## A table of distance to the site's neighbours and density of states near the Fermi level for point defects in crystals that contain tin

The table lists the distance to the site's neighbours and density of states near the Fermi level of 14 point defects in crystals that contain tin, which I calculated with PBE in CP2K 2026.2.

| crystal | crystal structure | defect | mean distance to neighbours (Å) | DOS within 0.4 eV of the Fermi level (states/eV per atom) |
|---|---|---|---|---|
| Zr2SnC | P6_3/mmc | 25% Ge | 3.15 | 0.37 |
| Ir5Sn7 | I4mm | 14.3% Sb | 3.05 | 0.31 |
| PtSn | NiAs type | 6.25% Ag | 2.85 | 0.41 |
| Pd2Pt2GeSn | Pmmm | 12.5% In | 2.84 | 0.34 |
| Si2Ge3Sn | P3m1 | 16.7% Sb | 2.78 | 0.29 |
| Cd2Ni3Sn2 | C2/m | 10% In | 2.71 | 0.64 |
| SiGe2Sn | P3m1 | 5.56% As, +2% biaxial strain in the (0001) plane | 2.64 | 0.16 |
| Si3Ge3Sn4 | Imm2 | 25% Al | 2.63 | 0.17 |
| Ge2Sn | P3m1 | Si-doped, cell of 24 atoms | 2.63 | 0.09 |
| SiSn | R3m | 6.67% Ga | 2.62 | 0.16 |
| Ge4Sn | C2/m | 6.25% P | 2.53 | 0.15 |
| Si2Ge7Sn | R3m | 16.7% Ga | 2.49 | 0.11 |
| SnGeSiC | P3m1 | 11.1% B | 2.00 | 0.09 |
| Si3GeSnC3 | P3m1 | 16.7% N | 1.97 | 0.17 |

Broadly, the distance to the site's neighbours rises with the density of states near the Fermi level across the table, though not in every case. An exception to this tendency: Si3GeSnC3 with 16.7% N has a density of states near the Fermi level of 0.17 states/eV per atom, above the 0.09 states/eV per atom of Si-doped Ge2Sn, but its distance to the site's neighbours (1.97 Å) is smaller than that of Si-doped Ge2Sn (2.63 Å). At the top of the range in distance to the site's neighbours is Zr2SnC with 25% Ge with 3.15 Å, at the bottom Si3GeSnC3 with 16.7% N with 1.97 Å.